## Calculated band gaps of crystals of four elements

We calculated the band gaps of 9 crystals of four elements. The calculations used r2SCAN and were run in VASP 6.6.1. The structures used here were relaxed with PBEsol before these calculations were made. Unlike the other columns, the mean atomic mass was not calculated. It is taken from the formula.

| crystal | mean atomic mass (u) | band gap (eV) |
|---|---|---|
| BaTiAl2O6 (I-42m) | 34 | 1.73 |
| FeCoNiPt (Pmmm) | 92 | 0.00 |
| ZrHfTi2O8 (P-4m2) | 41 | 2.82 |
| Sr2MgWSe6 (I4/m) | 86 | 0.00 |
| ZrSiGeO6 (P2) | 32 | 5.16 |
| La2HSe2I (Pmm2) | 94 | 0.42 |
| Ta2NbVO8 (Pm) | 53 | 0.00 |
| BaCaZr2O6 (P4/mmm) | 46 | 3.79 |
| Nb3VC2N2 (Cm) | 48 | 0.00 |

The 3 crystals that contain zirconium have a mean band gap of 3.92 eV. The others have a mean of 0.36 eV. As a tendency, the mean atomic mass is lower in crystals whose band gap is larger. Compare La2HSe2I with Ta2NbVO8. The band gap is 0.42 eV for La2HSe2I and 0.00 eV for Ta2NbVO8. The mean atomic mass is 94 u for La2HSe2I and 53 u for Ta2NbVO8, so it is higher for the crystal with the larger band gap. Likewise, BaCaZr2O6 and BaTiAl2O6 run against the tendency. For BaCaZr2O6, the band gap is 3.79 eV and the mean atomic mass is 46 u. For BaTiAl2O6, the values are 1.73 eV and 34 u. So BaCaZr2O6 has the larger band gap but the higher mean atomic mass.